Below are 12 zirconium-doped crystals with their maximum gap near the Fermi level and distance to the site's neighbours. Each value was computed in the unnamed plane-wave code at the r2SCAN level.

```
crystal      crystal structure                                                                defect  max. gap near the Fermi level (eV)  mean distance to neighbours (Å)
SrHfO3                  I4/mcm                                            Zr-doped, cell of 40 atoms                                 4.6                             2.09
LuTa2InO8                   P2                                            Zr-doped, cell of 48 atoms                                 4.1                             2.13
HfTiO4                  Pmc2_1                                            Zr-doped, cell of 24 atoms                                 3.2                             2.03
SrHfTiPbO6                Pmm2                                            Zr-doped, cell of 40 atoms                                 2.8                             2.09
YAl4N5                    C2/m                                            Zr-doped, cell of 60 atoms                                 2.1                             2.20
ScInN2                    R-3m  Zr-doped, +1.6% biaxial strain in the (0001) plane, cell of 28 atoms                                 2.0                             2.28
BaLaAlS4                P2_1/m                                            Zr-doped, cell of 28 atoms                                 1.7                             2.71
YScInN3                   P3m1                                            Zr-doped, cell of 24 atoms                                 1.3                             2.29
In4CuAg3Te8                P-4                                            Zr-doped, cell of 32 atoms                                 0.6                             2.81
Ca2VO3                    C2/m                                            Zr-doped, cell of 48 atoms                                 0.4                             2.28
Y3Sc4N7                    R3m                                            Zr-doped, cell of 42 atoms                                 0.4                             2.27
HfTiSe4                      –                                     Zr-doped, sheet, cell of 36 atoms                                 0.2                             2.68
```

Top of the range in distance to the site's neighbours: Zr-doped In4CuAg3Te8, 2.81 Å. Bottom: Zr-doped HfTiO4, 2.03 Å. A larger distance to the site's neighbours usually goes with a smaller maximum gap near the Fermi level in this table.

The trend fails for Zr-doped BaLaAlS4 against Zr-doped Ca2VO3. Distance to the site's neighbours: 2.71 Å and 2.28 Å. Maximum gap near the Fermi level: 1.7 eV and 0.4 eV. The maximum gap near the Fermi level of Zr-doped BaLaAlS4 is larger despite the larger distance to the site's neighbours. Group 1: the 5 crystals that contain oxygen, mean distance to the site's neighbours 2.12 Å. Group 2: all others, mean distance to the site's neighbours 2.46 Å.